Calculated electron affinity, minimum direct gap and ionisation energy, films with (001) faces that contain phosphorus

This entry records the electron affinity, minimum direct gap and ionisation energy of 6 films with (001) faces that contain phosphorus. The values came from HSE06@PBE calculations run in GPAW 26.7.0. Before these runs, the structures had been relaxed using PBE.

```
crystal	crystal structure	film	electron affinity (eV)	minimum direct gap (eV)	ionisation energy (eV)
AlPO4(001)	P2_1	13.5 Å	2.845	6.4	9.23
ZnP2O6(001)	C2/c	9.5 Å	4.338	4.3	8.68
ZnP2(001)	P2_1/c	11.2 Å	4.737	0.9	5.59
AgP2(001)	P2_1/c	18.1 Å	4.876	0.9	5.51
RuP4(001)	P-1	18.8 Å	4.348	1.2	5.50
Cd2P3Cl(001)	C2/c	11.3 Å	5.023	0.5	5.45
```

At the top of the range for ionisation energy stood AlPO4(001) with 9.23 eV, and at the bottom stood Cd2P3Cl(001) with 5.45 eV. Crystals with a larger electron affinity mostly had a lower ionisation energy. ZnP2(001) and RuP4(001) were one exception. Although ZnP2(001) had the larger electron affinity (4.737 eV, against 4.348 eV for RuP4(001)), its ionisation energy of 5.59 eV was higher than the 5.50 eV of RuP4(001). ZnP2O6(001) and RuP4(001) had nearly the same electron affinity (4.338 eV and 4.348 eV) but clearly different values of ionisation energy (8.68 eV and 5.50 eV).